Computed density and volume per atom for crystals of space group Cmcm

The table collects the calculated density and volume per atom of 12 crystals of space group Cmcm, obtained with MACE-MPA-0 as implemented in MACE.

\begin{tabular}{lrr}
\hline
crystal & density (g/cm³) & volume per atom (Å³) \\
\hline
CaSi & 2.40 & 23.60 \\
SrSi & 3.50 & 27.43 \\
CsCaI3 & 3.99 & 46.06 \\
CaTe4S & 4.34 & 37.18 \\
BaSi & 4.34 & 31.61 \\
CsCuO & 4.45 & 26.40 \\
NbSi2 & 5.55 & 14.87 \\
ZnTe & 6.63 & 24.18 \\
Hf3GeO8 & 8.52 & 11.96 \\
HfTiNbN3 & 9.23 & 10.83 \\
HfMnSi & 9.58 & 15.10 \\
YRe2SiB & 10.23 & 16.25 \\
\hline
\end{tabular}

Crystals with a larger volume per atom tend to have a lower density. The tendency does not hold for CaTe4S and CaSi. With a volume per atom of 37.18 Å³, CaTe4S exceeds CaSi (23.60 Å³), but its density, 4.34 g/cm³, is higher than that of CaSi, 2.40 g/cm³. That CaTe4S is denser than CaSi despite its larger volume per atom follows from the mean atomic mass: 97 u for CaTe4S, compared with 34 u for CaSi. YRe2SiB and Hf3GeO8 likewise run counter to the trend, since for YRe2SiB a larger volume per atom (16.25 Å³ versus 11.96 Å³) is accompanied by a higher density (10.23 g/cm³ versus 8.52 g/cm³). The higher density of YRe2SiB compared with Hf3GeO8 is due to its heavier atoms, with a mean atomic mass of 100 u against 61 u. This outweighs the larger volume per atom of YRe2SiB.